# Change in volume per atom, density of states near the Fermi level and substitution energy in a set of vanadium-doped crystals that contain nitrogen

For 9 vanadium-doped crystals that contain nitrogen, the change in volume per atom, density of states near the Fermi level and substitution energy given below were calculated with PBEsol using the unnamed plane-wave code.

```
crystal,crystal structure,defect,change in volume (%),DOS within 0.4 eV of the Fermi level (states/eV per atom),substitution energy (eV)
HfTi3CN3,R3m,"V-doped, +4.5% biaxial strain in the (0001) plane, cell of 32 atoms",-0.275,0.380,1.7
Zr2Ti3N5,R-3m,"V-doped, cell of 40 atoms",-0.435,0.384,1.6
ZrHfTi2N4,C2/m,"V-doped, cell of 32 atoms",-0.488,0.403,1.6
TiNb2N3,Cmcm,"V-doped, cell of 24 atoms",-0.697,0.354,1.3
Ta3Nb5N8,Pm,"V-doped, cell of 32 atoms",-1.120,0.208,0.3
TaN,WC type,"V-doped, cell of 36 atoms",-1.015,0.072,0.2
Ti2NbN3,I4/mmm,"V-doped, cell of 30 atoms",-1.500,0.440,0.0
WMo3N4,Cm,"V-doped, cell of 32 atoms",-0.903,0.428,-1.6
MoN,WC type,"V-doped, cell of 36 atoms",-0.821,0.533,-1.9
```

Comparing any two crystals, the one with the larger change in volume per atom usually has the higher substitution energy too. V-doped MoN and V-doped Ta3Nb5N8 go against this tendency: V-doped MoN has the larger change in volume per atom (-0.821 % against -1.120 %), yet its substitution energy, -1.9 eV, is lower than that of V-doped Ta3Nb5N8, 0.3 eV. Among these crystals, V-doped MoN has the lowest substitution energy, -1.9 eV, while that of V-doped HfTi3CN3 is highest, 1.7 eV. Averaged over the 5 crystals that contain titanium, the substitution energy is 1.2 eV. For the remaining crystals the mean is -0.8 eV.

Each defect energy is for a neutral defect, with the pure elements as the source and sink of atoms.